Results for crystals of space group Pmn2_1 that contain phosphorus: density and mean nearest-neighbour distance

Computed values of the density and mean nearest-neighbour distance are given for 9 crystals of space group Pmn2_1 that contain phosphorus. We used PET-OMAD-S within UPET. We list the mean atomic mass for reference. It derives from the formula, not from the calculations.

```
crystal,density (g/cm³),mean nearest-neighbour distance (Å),mean atomic mass (u)
InPt2P,13.2,2.4596,134.0
InPd2P,9.1,2.4988,89.7
Ru2SbP,9.7,2.4691,88.7
Cu3PSe4,5.6,2.3120,67.2
Ga3As2P,5.0,2.3974,65.0
GaInP2,4.5,2.3983,61.6
AlInP2,3.7,2.4038,50.9
Al2AsP,3.1,2.3885,40.0
Li3PO4,2.5,1.6950,14.5
```

At 2.4988 Å, InPd2P shows the largest mean nearest-neighbour distance of the set. Li3PO4 shows the smallest, with 1.6950 Å. A higher mean atomic mass usually goes with a larger mean nearest-neighbour distance in this set. Compare Cu3PSe4 with AlInP2. The mean atomic mass is higher for Cu3PSe4 (67.2 u against 50.9 u). The mean nearest-neighbour distance is smaller for Cu3PSe4 (2.3120 Å against 2.4038 Å).